**Table of bulk modulus, mean nearest-neighbour distance and shear modulus for crystals that contain hafnium**

Using SIESTA at the PBE+U level, the bulk modulus, mean nearest-neighbour distance and shear modulus were obtained for 6 crystals that contain hafnium. They are listed below. The mean atomic mass column is obtained from the formula, not from the calculations.

| crystal | bulk modulus (GPa) | mean atomic mass (u) | mean nearest-neighbour distance (Å) | shear modulus (GPa) |
|---|---|---|---|---|
| HfNiF6 (Fm-3m) | 79.56 | 44 | 2.0140 | 33.4 |
| Sr2HfTiO6 (Fm-3m) | 162.12 | 50 | 2.1671 | 102.8 |
| SrCaHf2O6 (Imm2) | 156.94 | 58 | 2.1571 | 75.9 |
| SrHfO3 (cubic perovskite) | 163.84 | 63 | 2.2443 | 101.0 |
| HfNF (half-Heusler) | 240.20 | 70 | 2.2459 | 93.9 |
| HfTiPb2O6 (Fm-3m) | 164.53 | 74 | 2.1817 | 79.0 |

The extremes of bulk modulus are HfNF with 240.20 GPa and HfNiF6 with 79.56 GPa. Crystals with a higher bulk modulus mostly have a larger mean nearest-neighbour distance as well. Compare HfTiPb2O6 with SrHfO3: the bulk modulus is 164.53 GPa and 163.84 GPa respectively, so HfTiPb2O6 has the higher bulk modulus, yet its mean nearest-neighbour distance is smaller (2.1817 Å against 2.2443 Å).